The table lists 17 crystals of space group R3. For each, it gives the mean nearest-neighbour distance and elastic constant C13. All values were calculated with MACE-MPA-0 in MACE.

```
crystal     mean nearest-neighbour distance (Å)  C13 (GPa)
Lu2ScAlO6                                2.0225     106.00
TiBe2GeO6                                1.6674       2.60
VAlCo2O6                                 1.9162     111.89
ScFe2BiO6                                2.0495      80.87
Si3Ge3N8                                 1.7785     110.67
LuScAlInO6                               2.0131     100.40
AlGa4InP6                                2.4021      44.42
Co3PtSi4                                 2.3505     166.74
Co3PdSi3Ge                               2.3483     141.05
MgTeO                                    2.1056      44.09
NbAlCd2S6                                2.4215      36.18
Co6PdPtSi8                               2.3482     161.86
SnSbPS6                                  2.3544      22.89
VAl3O6                                   1.8900     125.17
LiTiSnSbO6                               2.0386      42.79
ScRuBi2O6                                2.1288      65.36
Mg2TiSiO6                                1.8668      72.90
```

The top value of the elastic constant C13 belongs to Co3PtSi4: 166.74 GPa. The bottom value belongs to TiBe2GeO6: 2.60 GPa. In this set, the mean nearest-neighbour distance does not follow the elastic constant C13 in any clear way.